The data set covers 10 crystals of three elements. For each of them the table gives the minimum direct gap, volume per atom and density, calculated with PBEsol in VASP 6.6.1.

| crystal | structure | minimum direct gap (eV) | volume per atom (Å³) | density (g/cm³) |
|---|---|---|---|---|
| Ti3GeO8 | P3 | 3.6 | 23.15 | 2.06 |
| LaSc3O6 | Imm2 | 3.6 | 12.35 | 4.97 |
| Li8SO3 | P-42m | 2.6 | 13.99 | 1.34 |
| Al3GaS6 | R-3 | 1.4 | 17.90 | 3.18 |
| TiSi4C5 | Imm2 | 1.2 | 10.84 | 3.37 |
| TiSi3O8 | P2/m | 1.2 | 8.48 | 4.25 |
| ZrGe2O6 | Immm | 0.9 | 9.90 | 6.19 |
| CdSnO2 | I4mm | 0.9 | 18.00 | 6.07 |
| GaIn2P3 | Cm | 0.7 | 23.53 | 4.61 |
| Y3InN4 | Pmmm | 0.7 | 13.91 | 6.53 |

Of all the crystals here, GaIn2P3 has the largest volume per atom (23.53 Å³) and TiSi3O8 the smallest volume per atom (8.48 Å³). The density and the volume per atom do not follow each other in any clear way here. Throughout this data set, density equals mean atomic mass divided by volume per atom. If the mass is in u and the volume in Å³, a factor of 1.6605 turns the quotient into g/cm³. The density hardly differs between ZrGe2O6 and CdSnO2, at 6.19 g/cm³ and 6.07 g/cm³, yet the volume per atom is 9.90 Å³ for ZrGe2O6 and 18.00 Å³ for CdSnO2.